### Computed densities of states near the Fermi level for crystals that contain niobium

Using SIESTA 5.4.2, I obtained the densities of states near the Fermi level of 9 crystals that contain niobium at the LDA level. These calculated values are listed in the table. Before these calculations, I had relaxed all structures with PBEsol. The mean atomic mass follows from the formula and does not depend on the calculations.

```
crystal          DOS within 0.2 eV of the Fermi level (states/eV per atom)  mean atomic mass (u)
Nb3Si (Pm-3n)                                                          1.3                 76.70
Ti2NbC2N (I4mm)                                                        0.3                 37.78
Nb7V (I4/mmm)                                                          1.5                 87.66
NbVS4 (Cmmm)                                                           0.6                 45.35
Ti3NbSi4 (Pmmm)                                                        0.6                 43.61
TiNbO4 (Imm2)                                                          0.6                 34.13
Nb4Ge3C (P-43m)                                                        0.8                 75.19
Zr2NbN3 (P-3m1)                                                        0.4                 52.90
TiNbRh4 (F-43m)                                                        1.4                 92.07
```

The density of states near the Fermi level ranges from 0.3 states/eV per atom for Ti2NbC2N to 1.5 states/eV per atom for Nb7V. The mean atomic mass and the density of states near the Fermi level broadly go together in this table. A higher mean atomic mass usually comes with a higher density of states near the Fermi level. I find a departure from this tendency in Zr2NbN3 and Ti3NbSi4. The mean atomic mass is 52.90 u for Zr2NbN3 and 43.61 u for Ti3NbSi4, so it is higher for Zr2NbN3, yet the density of states near the Fermi level of Zr2NbN3, 0.4 states/eV per atom, is lower than the 0.6 states/eV per atom of Ti3NbSi4.